## Films with (100) faces: minimum direct gap, electron affinity, mean nearest-neighbour distance and surface energy

The table lists the minimum direct gap, electron affinity, mean nearest-neighbour distance and surface energy of 7 films with (100) faces, calculated with r2SCAN in GPAW.

| crystal | crystal structure | film | minimum direct gap (eV) | electron affinity (eV) | mean nearest-neighbour distance (Å) | surface energy (J/m²) |
|---|---|---|---|---|---|---|
| HfO2(100) | P4_2/nmc | 8.8 Å | 3.793 | 1.603 | 2.054 | 1.7 |
| Al2BAsP2(100) | Imm2 | 3.7 Å | 2.264 | 3.791 | 2.059 | 0.8 |
| In2AsN(100) | Pmn2_1 | 7.8 Å | 1.043 | 4.301 | 2.226 | 0.4 |
| Ga2SeS(100) | Pmn2_1 | 9.3 Å | 1.817 | 4.057 | 2.322 | 0.6 |
| Ga2InSbAs2(100) | Imm2 | 4.2 Å | 1.694 | 3.689 | 2.480 | 0.4 |
| Cd2SeS(100) | Pmn2_1 | 6.3 Å | 1.998 | 3.982 | 2.518 | 0.4 |
| InCl(100) | Cmcm | 6.4 Å | 2.098 | 3.340 | 2.741 | 0.2 |

In the table, HfO2(100) has the highest surface energy, at 1.7 J/m², and InCl(100) has the lowest surface energy, at 0.2 J/m². A larger mean nearest-neighbour distance generally goes with a lower surface energy. An exception: Ga2SeS(100), with a larger mean nearest-neighbour distance than In2AsN(100) (2.322 Å against 2.226 Å), has a surface energy of 0.6 J/m², which is higher than the 0.4 J/m² of In2AsN(100). For the 3 crystals that contain indium, the surface energy averages 0.3 J/m², compared with 0.9 J/m² for all others. The mean nearest-neighbour distance is almost equal for HfO2(100) and Al2BAsP2(100), at 2.054 Å and 2.059 Å. Their surface energy differs clearly: 1.7 J/m² against 0.8 J/m².